Computed effective electron mass, basal-plane lattice thermal conductivity at 300 K and refractive index of selected crystals that contain cadmium

For this report I calculated the effective electron mass, basal-plane lattice thermal conductivity at 300 K and refractive index of 10 crystals that contain cadmium, using PBEsol in the unnamed plane-wave code, and the results are gathered in the table below.

| crystal | structure | electron mass (mₑ) | basal-plane lattice thermal conductivity at 300 K (W/(m K)) | long-wavelength refractive index |
|---|---|---|---|---|
| CdZnS2 | P-4m2 | 0.141 | 15.5 | 2.51 |
| Mg2ZnCdS4 | P3m1 | 0.194 | 10.2 | 2.25 |
| Zn3CdSeS3 | P3m1 | 0.137 | 11.6 | 2.55 |
| Mg2Zn2CdTe5 | I-4m2 | 0.115 | 6.3 | 2.73 |
| Zn5CdSe2S4 | P3m1 | 0.133 | 10.1 | 2.56 |
| Zn3CdSeS3 | R3m | 0.137 | 11.6 | 2.55 |
| Mg2Zn2CdS5 | I-4m2 | 0.200 | 11.6 | 2.30 |
| Zn5Cd2S7 | R3m | 0.158 | 10.6 | 2.49 |
| Mg2Zn2CdSe5 | I-4m2 | 0.125 | 7.7 | 2.51 |
| Mg2BeCd2Te5 | R3m | 0.124 | 3.7 | 2.68 |

Looking at the refractive index, the two ends of the range are Mg2Zn2CdTe5 at 2.73 and Mg2ZnCdS4 at 2.25. The data suggest that the effective electron mass tends to decrease as the refractive index increases, even if not every crystal follows this. One exception concerns Zn3CdSeS3 (P3m1) and Mg2Zn2CdSe5. The refractive index is higher for Zn3CdSeS3 (P3m1) (2.55) than for Mg2Zn2CdSe5 (2.51), while the effective electron mass of Zn3CdSeS3 (P3m1), at 0.137 mₑ, is larger than that of Mg2Zn2CdSe5, at 0.125 mₑ. Going down the group in the series Mg2Zn2CdS5 2.30, Mg2Zn2CdSe5 2.51, Mg2Zn2CdTe5 2.73, the refractive index goes up at every step. Taking the 7 crystals that contain sulfur on their own gives a mean refractive index of 2.46, while the rest of the table averages 2.64.